Calculated band gap and formation energy of crystals of space group Pmn2_1 that contain lead

I calculated the band gap and formation energy of 18 crystals of space group Pmn2_1 that contain lead with PBE, running VASP, and set out the values in the table below. The column of mean atomic masses stands apart from the others: its values follow from the composition alone. Measured band gaps are usually larger than those obtained with PBE. I should add that these calculations say nothing about whether each of these crystals can actually be made. Some are known only from calculations.

| crystal | mean atomic mass (u) | band gap (eV) | formation energy (eV/atom) |
|---|---|---|---|
| Sc2ZrPbO6 | 48.4 | 3.058 | −2.963 |
| SrTi2PbO6 | 48.7 | 1.936 | −2.733 |
| Sc2SnPbO6 | 51.2 | 2.123 | −2.391 |
| Sc2HfPbO6 | 57.2 | 3.146 | −2.987 |
| SrRu2PbO6 | 59.3 | 0.000 | −1.392 |
| SrSn2PbO6 | 62.8 | 1.238 | −1.809 |
| GePbCl4 | 70.3 | 2.816 | −0.980 |
| SrIr2PbO6 | 77.5 | 0.000 | −1.187 |
| SnPbCl4 | 78.0 | 3.213 | −1.104 |
| Ti2SiPb | 82.8 | 0.000 | −0.145 |
| SrCa2MgPb2 | 101.1 | 0.000 | −0.416 |
| Zr2SiPb | 104.4 | 0.000 | −0.394 |
| Sr4PdPb | 110.7 | 0.000 | −0.447 |
| CdPbSe2 | 119.4 | 0.939 | −0.515 |
| CsTlPb2Br6 | 123.1 | 2.791 | −1.203 |
| CdPbTe2 | 143.7 | 0.538 | −0.342 |
| Hf2SiPb | 148.1 | 0.000 | −0.183 |
| Ta2SiPb | 149.3 | 0.000 | 0.379 |

Looking down the table, I see that the crystals with a higher mean atomic mass mostly show a higher formation energy too. Consider CsTlPb2Br6 and Ti2SiPb. The mean atomic mass is 123.1 u for CsTlPb2Br6 and 82.8 u for Ti2SiPb, so CsTlPb2Br6 has the higher mean atomic mass. Its formation energy, however, is lower: −1.203 eV/atom, as against −0.145 eV/atom. The series Ti2SiPb −0.145 eV/atom, Zr2SiPb −0.394 eV/atom, Hf2SiPb −0.183 eV/atom, in which only one element changes down a group, shows no consistent rise or fall in the formation energy.